For each of 16 crystals that contain platinum, the file records the volume per atom, longitudinal speed of sound and transverse speed of sound as calculated with EAM using LAMMPS.

| crystal | structure | volume per atom (Å³) | longitudinal speed of sound (km/s) | transverse speed of sound (km/s) |
|---|---|---|---|---|
| AgAu2Pt3 | C2 | 15.6 | 3.788 | 1.51 |
| Ta2Pt | I4/mcm | 17.8 | 3.982 | 1.86 |
| Al2Cu4Pt | R3m | 13.4 | 3.958 | 1.87 |
| CoCuPt2 | P2/m | 12.9 | 4.197 | 1.89 |
| Fe2Co3Ni2Pt7 | P4mm | 12.8 | 4.291 | 1.92 |
| Ni3PdPt4 | P4mm | 13.3 | 4.291 | 1.94 |
| CoCu2Pt | Pmmm | 11.9 | 4.248 | 1.98 |
| FeNiPdPt | P2/m | 12.8 | 4.446 | 1.99 |
| NiPd2Pt | Pmm2 | 13.8 | 4.613 | 2.04 |
| Ni4PdPt2 | R3m | 12.8 | 4.263 | 2.04 |
| Fe2Co5Pt3 | P3m1 | 12.5 | 4.482 | 2.05 |
| Fe5Pd4Pt | P4/mmm | 13.2 | 4.758 | 2.23 |
| Fe3Ni4Pt | Pmmm | 11.3 | 4.686 | 2.28 |
| Fe2Co3Pt | P-3m1 | 11.4 | 5.373 | 2.62 |
| AlPtMo6 | Pm-3 | 16.2 | 6.014 | 3.18 |
| AlPtMo6 | P-4m2 | 16.2 | 6.017 | 3.18 |

At 17.8 Å³, the volume per atom of Ta2Pt is the largest in the table, whereas that of Fe3Ni4Pt, at 11.3 Å³, is the smallest. Across these entries, volume per atom does not follow transverse speed of sound in any obvious way. Splitting the table, the 6 crystals that contain iron average 12.3 Å³ in volume per atom, and the remainder 14.4 Å³.